Calculated values of the formation energy, volume per atom and density for 17 crystals of space group F-43m are summarized below. The calculations used LDA as implemented in VASP. The mean atomic mass needs no calculation, since it follows from the chemical formula alone.

```
crystal     formation energy (eV/atom)  volume per atom (Å³)  mean atomic mass (u)  density (g/cm³)
ZrHgIr4                         -0.215                 16.37                   177            17.93
NiAu2Sn                         -0.001                 16.12                   143            14.71
LiGaAuPt                        -0.489                 14.58                   117            13.35
LiGaAgPt                        -0.455                 14.37                    95            10.96
LiGaCdPt                        -0.527                 15.07                    96            10.58
NiCu2Sn                         -0.074                 12.92                    76             9.79
YInAg4                          -0.288                 18.73                   106             9.38
LiInAuSn                        -0.254                 19.42                   109             9.35
NbVMo2                          -0.084                 14.92                    84             9.34
ZrNi5                           -0.359                 11.68                    64             9.11
TiNbMo2                         -0.096                 15.47                    83             8.93
TiNi5                           -0.262                 10.97                    57             8.61
BaSrZrHfO6                      -3.727                 13.92                    59             7.04
CsRbW4O12                       -2.502                 15.04                    64             7.03
Fe4SiGeO8                       -1.746                  9.71                    32             5.52
Al4GaCuO8                       -2.894                  9.18                    26             4.77
MgAl4CdO8                       -3.114                  9.82                    27             4.50
```

Of all entries, LiInAuSn shows the largest volume per atom and Al4GaCuO8 the smallest, at 19.42 Å³ and 9.18 Å³ respectively. A higher mean atomic mass is mostly accompanied by a larger volume per atom in this set, though not in every case. LiGaAuPt runs against this trend. Its mean atomic mass is higher than that of TiNbMo2 (117 u against 83 u), yet its volume per atom is smaller (14.58 Å³ against 15.47 Å³). A mean volume per atom of 11.53 Å³ is found for the 5 crystals that contain oxygen, compared with 15.05 Å³ for the rest.

LDA usually gives volumes slightly smaller than measured ones, and so densities that are slightly too high.